### Films with (11-20) faces: mean nearest-neighbour distance and surface energy

The table lists mean nearest-neighbour distance and surface energy for 12 films with (11-20) faces, calculated at the r2SCAN level with the unnamed code.

```
crystal,crystal structure,film,mean nearest-neighbour distance (Å),surface energy (J/m²)
ThCd2(11-20),P6/mmm,12.6 Å,3.07,1.059
MgTe(11-20),NiAs type,10.5 Å,2.86,0.474
Sc2BiP(11-20),P6_3/mmc,3.8 Å,2.64,0.834
NiBi(11-20),NiAs type,8.2 Å,2.60,0.814
Ta2AsP(11-20),P-6m2,6.6 Å,2.49,2.302
MoSi2(11-20),P6_222,3.8 Å,2.48,2.245
NbS(11-20),NiAs type,9.8 Å,2.46,1.133
Zr2AlC(11-20),P6_3/mmc,8.2 Å,2.32,2.042
Ta6C2N(11-20),P312,8.1 Å,2.10,3.693
TiWC2(11-20),P-6m2,5.4 Å,2.02,2.388
VMoN2(11-20),P6_3/mmc,4.2 Å,1.98,2.831
Al2O3(11-20),R3m,6.0 Å,1.77,1.292
```

The surface energy is highest for Ta6C2N(11-20), at 3.693 J/m², and lowest for MgTe(11-20), at 0.474 J/m². Where the surface energy is higher, the mean nearest-neighbour distance is usually smaller. One departure: Ta2AsP(11-20) exceeds Al2O3(11-20) in surface energy (2.302 J/m² against 1.292 J/m²), while its mean nearest-neighbour distance of 2.49 Å is larger than the 1.77 Å of Al2O3(11-20). Averaged over the 3 crystals that contain carbon, the surface energy is 2.708 J/m². The remaining crystals average 1.443 J/m².